The values in the following table are the shear modulus, mean nearest-neighbour distance and formation energy of 15 crystals that contain titanium. I obtained them from PET-OMAD-S calculations carried out in UPET 0.3.1.

```
crystal,structure,shear modulus (GPa),mean nearest-neighbour distance (Å),formation energy (eV/atom)
TiVMoN3,P3m1,129.5,2.0686,-1.153
TiTaC,Imma,55.5,2.1198,-0.666
TiNb2CN2,P3m1,140.0,2.1581,-1.216
ZrHfTiN3,I4mm,148.8,2.1726,-1.926
TiNb2N3,P-6m2,174.2,2.1808,-1.463
HfTi3Si8,Pmm2,97.6,2.5048,-0.665
ZrTi2NbSi8,Amm2,94.2,2.5086,-0.657
ScHfTi2Si4,Pm,86.4,2.5095,-0.866
Ti2AlPt2As,Pmn2_1,62.4,2.5199,-0.808
Ti4NbW2MoSi8,Amm2,70.6,2.5791,-0.434
Ti2Zn3Rh3,Fmmm,54.9,2.5979,-0.543
TiCu2HgTe4,I-42m,8.6,2.6018,-0.180
Ti2SiGe,P2/m,40.0,2.6031,-0.579
Ti3Hg,Pm-3n,73.2,2.6342,-0.210
TiInAu,half-Heusler,52.1,2.7058,-0.305
```

On the whole, the shear modulus is lower where the formation energy is higher. The shear modulus of Ti3Hg is higher than that of Ti2SiGe (73.2 GPa against 40.0 GPa), even though Ti3Hg has the higher formation energy (−0.210 eV/atom against −0.579 eV/atom). Likewise, ZrTi2NbSi8 runs against the tendency when set beside Ti2AlPt2As: its formation energy is higher (−0.657 eV/atom against −0.808 eV/atom), while its shear modulus is higher (94.2 GPa against 62.4 GPa). The highest shear modulus in the table belongs to TiNb2N3 (174.2 GPa), the lowest to TiCu2HgTe4 (8.6 GPa).

Calculations of this kind do not show whether all of these crystals can be made, and some of them exist only on paper.